The Fermi velocity and density of states near the Fermi level of 9 crystals with the Heusler structure were calculated with PW91 by means of FLEUR. The values are reported in the table below. All calculations were performed on structures that had been relaxed with PBEsol beforehand. Unlike the other quantities, the mean atomic mass follows from the formula and is not a calculated result.

| crystal | mean Fermi velocity (×10⁵ m/s) | DOS within 0.2 eV of the Fermi level (states/eV per atom) | mean atomic mass (u) |
|---|---|---|---|
| Ni2RuGe | 1.8 | 1.22 | 72.8 |
| AlCo2Mo | 2.4 | 0.84 | 60.2 |
| TiZn2Co | 3.6 | 0.55 | 59.4 |
| Ni2AuBi | 5.4 | 0.53 | 130.8 |
| MnPd2Ge | 5.7 | 0.49 | 85.1 |
| Ni2AuPb | 5.7 | 0.62 | 130.4 |
| LiGaPd2 | 6.4 | 0.44 | 72.4 |
| Ni2CuSn | 6.4 | 0.52 | 74.9 |
| MgNi2Sn | 6.7 | 0.49 | 65.1 |

The Fermi velocity tends to be lower where the density of states near the Fermi level is higher. Comparison of Ni2AuPb with Ni2AuBi shows a departure from this pattern. The density of states near the Fermi level of Ni2AuPb is higher (0.62 states/eV per atom compared with 0.53 states/eV per atom), whereas its Fermi velocity is higher (5.7 ×10⁵ m/s compared with 5.4 ×10⁵ m/s).